A table of computed mean nearest-neighbour distance and electron affinity for films with (110) faces

Computed values of the mean nearest-neighbour distance and electron affinity are given for 11 films with (110) faces. We used PBEsol within GPAW 26.7.0.

```
crystal        crystal structure                    film  mean nearest-neighbour distance (Å)  electron affinity (eV)
Cs3I2Br(110)              P4/mmm                   6.3 Å                                3.693                   1.437
SrTe(110)              rock salt                  14.0 Å                                3.239                   2.724
NaBr(110)              rock salt                   8.4 Å                                2.860                   2.334
GaBi(110)            zinc blende                   8.9 Å                                2.730                   3.993
HgSe(110)                      –  9 Å, Se at the surface                                2.597                   4.744
InP(110)             zinc blende                  12.5 Å                                2.523                   4.126
Cd3SeS2(110)              Cmc2_1                   6.3 Å                                2.487                   4.063
InAgS2(110)                I-42d                   6.2 Å                                2.426                   4.351
SnO2(110)                 rutile                  10.1 Å                                2.023                   6.516
Si3Ge2C3(110)               Fmm2                   4.7 Å                                1.890                   4.395
BN(110)              zinc blende                   6.4 Å                                1.506                   4.439
```

The mean nearest-neighbour distance reaches its maximum of 3.693 Å for Cs3I2Br(110). Its minimum, 1.506 Å, belongs to BN(110). In most cases, the crystals with a larger mean nearest-neighbour distance have a smaller electron affinity. HgSe(110) and InAgS2(110) run against this trend. HgSe(110) has the larger mean nearest-neighbour distance (2.597 Å against 2.426 Å). Yet its electron affinity is larger (4.744 eV against 4.351 eV). The comparison of SnO2(110) with BN(110) gives another counterexample. For SnO2(110), the mean nearest-neighbour distance is 2.023 Å, and for BN(110), it is 1.506 Å. Despite the larger mean nearest-neighbour distance, SnO2(110) has an electron affinity of 6.516 eV, which is larger than the 4.439 eV of BN(110).